### Calculated density of states near the Fermi level, density and volume per atom for crystals that contain antimony

For 9 crystals that contain antimony I calculated the density of states near the Fermi level, density and volume per atom with LDA, using VASP, and collected the results below. Mean atomic mass comes from the formula alone, not from the calculations.

| crystal | structure | DOS within 0.2 eV of the Fermi level (states/eV per atom) | density (g/cm³) | mean atomic mass (u) | volume per atom (Å³) |
|---|---|---|---|---|---|
| AlB3SbN3 | P3m1 | 0.110 | 4.863 | 28 | 9.526 |
| Na6ZnSb2 | C2/m | 0.245 | 3.173 | 50 | 25.986 |
| GaSbP2 | P3m1 | 0.362 | 4.517 | 63 | 23.291 |
| Ba2GaSbS6 | Fm-3m | 0.447 | 4.722 | 66 | 23.157 |
| MgGeSb2 | R3m | 0.364 | 4.568 | 85 | 30.940 |
| GaInSb2 | R3m | 0.026 | 5.780 | 107 | 30.744 |
| MgHfSb2 | R-3m | 0.332 | 7.659 | 112 | 24.193 |
| BaMn2BiSb | P3m1 | 0.498 | 7.072 | 116 | 27.141 |
| SnPbSb2 | P-6m2 | 0.259 | 6.782 | 142 | 34.857 |

Mean atomic mass and density tend to move together here. The crystals with a higher mean atomic mass mostly show a higher density. This does not hold for GaSbP2 and AlB3SbN3, though: the mean atomic mass of GaSbP2 is higher (63 u compared with 28 u), yet its density is lower than that of AlB3SbN3 (4.517 g/cm³ compared with 4.863 g/cm³). The atoms of GaSbP2 take up more room than those of AlB3SbN3 (23.291 Å³ against 9.526 Å³ per atom). That alone makes GaSbP2 the less dense crystal, even though its atoms are heavier, because density is mean atomic mass over volume per atom. Of all the crystals here, Na6ZnSb2 has the lowest density, 3.173 g/cm³, and MgHfSb2 the highest, 7.659 g/cm³.